The table lists 20 films with (001) faces. For each, the surface energy and work function come from r2SCAN calculations run in VASP.

| crystal | crystal structure | film | surface energy (J/m²) | work function (eV) |
|---|---|---|---|---|
| AgW2(001) | Fmmm | 13.9 Å | 4.045 | 5.83 |
| Mo(001) | bcc | 7.8 Å | 3.605 | 3.90 |
| HfSi(001) | Pnma | 5.2 Å | 2.476 | 4.16 |
| ZrSi(001) | Pnma | 7.9 Å | 2.390 | 3.92 |
| TiTa2Si3Ge3(001) | C2 | 13.3 Å | 2.272 | 4.26 |
| ZrTiSi4(001) | P2/c | 8.5 Å | 2.034 | 3.97 |
| NiRuSiGe(001) | P2_1 | 4.6 Å | 1.760 | 4.50 |
| Cu(001) | fcc | 19.6 Å | 1.723 | 4.52 |
| IrGe(001) | Pnma | 6.3 Å | 1.593 | 4.85 |
| TiNbSi4(001) | C2/m | 21.5 Å | 1.586 | 4.43 |
| CaRu4Sn6(001) | I-42m | 14.7 Å | 1.477 | 4.66 |
| CuP2(001) | P2_1/c | 10.3 Å | 1.357 | 5.35 |
| NiAs2(001) | Pnnm | 8.9 Å | 1.153 | 4.96 |
| AlAg8(001) | I4/mmm | 8.1 Å | 1.066 | 4.28 |
| GaAu(001) | Pnma | 12.6 Å | 0.964 | 4.28 |
| SrSi2(001) | P4_132 | 4.9 Å | 0.897 | 3.30 |
| PdF2(001) | rutile | 8.7 Å | 0.646 | 5.39 |
| Sn(001) | I4_1/amd | 11.1 Å | 0.499 | 4.19 |
| In(001) | I4/mmm | 11.2 Å | 0.401 | 4.10 |
| InAu3Sb2(001) | I4/mmm | 8.6 Å | 0.252 | 4.62 |

Across these crystals, the surface energy says little about the work function. The surface energy ranges from 0.252 J/m² for InAu3Sb2(001) to 4.045 J/m² for AgW2(001).